The table lists volume per atom and bulk modulus for 11 crystals of two elements, calculated with PET-OMat-S in UPET.

```
crystal,structure,volume per atom (Å³),bulk modulus (GPa)
ZrS,NiAs type,17.699,135.4
ZrZn2,cubic Laves,16.956,100.6
TaMo2,CdI2 type,16.506,231.6
HfC,zinc blende,15.956,153.6
Al3Mo2,I4/mmm,15.525,140.9
Si3P4,P6_3,21.672,74.4
BeAu,CsCl type,12.986,137.7
GaN,wurtzite,11.754,171.4
CuI,zinc blende,27.843,40.6
SrLi2,cubic Laves,32.278,12.6
NiAg3,Pnnm,15.990,106.9
```

Broadly, a crystal with a larger volume per atom has a lower bulk modulus. An exception: TaMo2 has the larger volume per atom (16.506 Å³ against 12.986 Å³ for BeAu) but a higher bulk modulus (231.6 GPa against 137.7 GPa). SrLi2 shows the largest volume per atom here (32.278 Å³), while GaN shows the smallest (11.754 Å³).